### Young's modulus, elastic constant C44, mean nearest-neighbour distance and band gap across a set of crystals that contain zinc

The table below collects the Young's modulus, elastic constant C44, mean nearest-neighbour distance and band gap of 12 crystals that contain zinc, all of them calculated with r2SCAN in GPAW 26.7.0.

```
crystal,Young's modulus (GPa),C44 (GPa),mean nearest-neighbour distance (Å),band gap (eV)
ZnCu (CsCl type),105.71,96.34,2.5354,0.00
Li2ZnGe (F-43m),108.16,64.57,2.6484,0.27
ZrZn2 (cubic Laves),155.84,62.00,2.7461,0.00
ZnS (zinc blende),95.41,51.47,2.3291,2.73
Zn4SeS3 (P-43m),91.11,48.71,2.3477,2.44
Li2ZnSiS4 (I-4),60.55,36.44,2.2391,3.80
ZnS (wurtzite),93.92,30.21,2.3285,2.81
ZnAlSbSe (R3m),77.35,27.31,2.5121,0.61
ZnAg2SiS4 (I-4),55.56,24.75,2.2709,2.09
ZnHgS2 (P6_3mc),60.95,20.37,2.3856,0.84
Zn2HgTe2S (P3m1),51.26,18.49,2.5298,0.00
Zn2CdTe3 (P3m1),53.78,17.84,2.6676,1.38
```

Of the crystals listed, ZnCu has the highest elastic constant C44, 96.34 GPa, and Zn2CdTe3 the lowest, at 17.84 GPa. A tendency can be seen between the two properties, in that a higher elastic constant C44 usually comes with a higher Young's modulus. The tendency does not hold everywhere. Compared with ZrZn2, ZnCu has the higher elastic constant C44 (96.34 GPa against 62.00 GPa) but a Young's modulus that is lower, 105.71 GPa against 155.84 GPa.